### Calculated density of states near the Fermi level, density, lattice parameter b and lattice parameter a for crystals of space group Pmc2_1

The table lists 6 crystals of space group Pmc2_1 with their density of states near the Fermi level, density, lattice parameter b and lattice parameter a. We calculated these values with optB88-vdW, using VASP.

```
crystal  DOS within 0.2 eV of the Fermi level (states/eV per atom)  density (g/cm³)  b (Å)  a (Å)
PdRuGe2                                                        0.2            9.186  6.592  3.286
CoNiGe2                                                        0.4            8.074  5.964  3.429
TiPtGe2                                                        0.6            9.347  6.380  3.527
NiPtGe2                                                        0.3           10.762  6.097  3.606
PdIrGe2                                                        0.2           11.151  6.332  3.705
PdPtGe2                                                        0.3           10.908  6.258  3.708
```

PdPtGe2 has the largest lattice parameter a in the table, at 3.708 Å. PdRuGe2 has the smallest, at 3.286 Å. We observe a positive trend between the lattice parameter a and the density. Exceptions may occur. The trend does not hold for CoNiGe2 and PdRuGe2. CoNiGe2 has a lattice parameter a of 3.429 Å, which is larger than the 3.286 Å of PdRuGe2. Its density of 8.074 g/cm³ is still lower than the 9.186 g/cm³ of PdRuGe2.